## Results on work function and mean nearest-neighbour distance for films with (110) faces

This report covers 7 films with (110) faces. Their work function and mean nearest-neighbour distance were obtained from PBEsol calculations carried out in GPAW 26.7.0 and are given in the following table.

| crystal | crystal structure | film | work function (eV) | mean nearest-neighbour distance (Å) |
|---|---|---|---|---|
| WMo2(110) | I4/mmm | 6.7 Å | 4.82 | 2.649 |
| NbAs(110) | I4_1md | 3.6 Å | 4.35 | 2.541 |
| TaAl(110) | P4/mmm | 7.9 Å | 4.19 | 2.774 |
| Na3Li2Bi5(110) | – | 12 Å, Li at the surface | 4.10 | 3.243 |
| ScTaGa2As2(110) | F222 | 8.8 Å | 4.03 | 2.583 |
| ZrTi2CN2(110) | I4mm | 8.7 Å | 2.94 | 2.068 |
| Ca(110) | fcc | 17.4 Å | 2.86 | 3.819 |

A comparison of mean nearest-neighbour distance and work function across the table reveals no clear trend. The values of work function are bounded by those of WMo2(110) and Ca(110), at 4.82 eV and 2.86 eV respectively.